**Calculated band gap and formation energy of crystals of space group R3m**

The values in the table were not taken from experiment but calculated with PBE in Quantum ESPRESSO 7.5: they gave the band gap and formation energy of 8 crystals of space group R3m. We obtained the mean atomic mass from the formula of each crystal, not from the calculations.

```
crystal	band gap (eV)	formation energy (eV/atom)	mean atomic mass (u)
AlGa3In4Sb4As4	0.000	-0.21	92.6
Co2NiRu	0.000	0.14	69.4
Hg4Te2SeS	0.000	-0.13	146.1
AlIn3P4	0.867	-0.32	61.9
Zn7CdTe8	0.819	-0.45	99.4
Si7Sn	0.000	0.09	39.4
Al2Ga3As5	0.602	-0.40	63.8
Mg3ZnO4	2.406	-2.26	25.3
```

On the whole, the band gap was smaller where the formation energy was higher. Comparing AlIn3P4 with Zn7CdTe8 gave a counterexample. The formation energy of AlIn3P4, −0.32 eV/atom, was higher than that of Zn7CdTe8, −0.45 eV/atom, whereas its band gap, 0.867 eV, was larger than the 0.819 eV found for Zn7CdTe8.

Band gaps calculated with PBE are usually smaller than measured ones.